Computed minimum direct gap, density and formation energy of crystals that contain lithium

The table below lists the minimum direct gap, density and formation energy of 8 crystals that contain lithium, calculated with r2SCAN+D3(BJ) in GPAW.

| crystal | minimum direct gap (eV) | density (g/cm³) | formation energy (eV/atom) |
|---|---|---|---|
| LiCl (zinc blende) | 6.8 | 1.76 | -2.098 |
| LiCl (I4/mmm) | 6.6 | 1.79 | -2.048 |
| LiCl (rock salt) | 7.5 | 2.16 | -2.130 |
| LiBe2BO3F2 (R32) | 7.4 | 2.55 | -2.881 |
| BaLi2S2 (P-3m1) | 3.4 | 3.18 | -1.888 |
| KLi2Sb (Heusler) | 2.2 | 3.23 | -0.656 |
| NaLi2Sb (Heusler) | 2.6 | 3.45 | -0.727 |
| LiAuI4 (P2_1/c) | 0.8 | 5.86 | -0.758 |

Crystals with a larger minimum direct gap tend to have a lower formation energy, though the trend is not strict. Not every pair follows it, however. For LiCl (rock salt) the minimum direct gap is 7.5 eV and for LiBe2BO3F2 it is 7.4 eV, so LiCl (rock salt) has the larger minimum direct gap, but its formation energy of -2.130 eV/atom is higher than the -2.881 eV/atom found for LiBe2BO3F2. Averaged over the 3 crystals that contain chlorine, the formation energy is -2.092 eV/atom, against -1.382 eV/atom for the rest. The highest formation energy in the set belongs to KLi2Sb (-0.656 eV/atom), and the lowest belongs to LiBe2BO3F2 (-2.881 eV/atom).